## Table of surface energy and net spin moment per atom for films with (110) faces

The table lists the surface energy and net spin moment per atom of 13 films with (110) faces. All values were calculated with PBE in GPAW.

```
crystal        crystal structure    film  surface energy (J/m²)  net moment per atom (μB)
Co(110)                      fcc  11.2 Å                  3.161                     1.681
FeCo(110)              CsCl type  10.1 Å                  2.831                     2.256
FeNi(110)                 P4/mmm   7.1 Å                  2.373                     1.726
CoPt(110)                 P4/mmm  11.4 Å                  2.136                     1.181
Fe3Co2Ni(110)             P4/mmm   4.1 Å                  2.018                     2.127
Mn3Zn2Al(110)             P4/mmm   5.8 Å                  1.682                     1.538
CoAu(110)                 P4/mmm   9.8 Å                  1.676                     0.942
Fe2CoAg(110)                Pmmm   6.4 Å                  1.617                     1.845
MnCoPd2(110)                Pmmm   8.9 Å                  1.465                     1.624
MnNi2Ge(110)             Heusler   6.2 Å                  1.320                     1.095
CoCuAuPt(110)               Pmm2   6.7 Å                  1.282                     0.587
MnNiSb(110)         half-Heusler   6.3 Å                  1.205                     1.336
Rb2KCrF6(110)              Fm-3m   6.3 Å                  0.306                     0.300
```

FeCo(110) has the largest net spin moment per atom of the table, 2.256 μB. Rb2KCrF6(110) has the smallest, 0.300 μB. The table shows a tendency. A higher surface energy usually comes with a larger net spin moment per atom.

CoPt(110) and Fe2CoAg(110) go against this tendency. CoPt(110) has the higher surface energy, 2.136 J/m² against 1.617 J/m². Yet its net spin moment per atom is smaller, 1.181 μB against 1.845 μB. The mean net spin moment per atom is 1.988 μB for the 4 crystals that contain iron. For the rest it is 1.143 μB.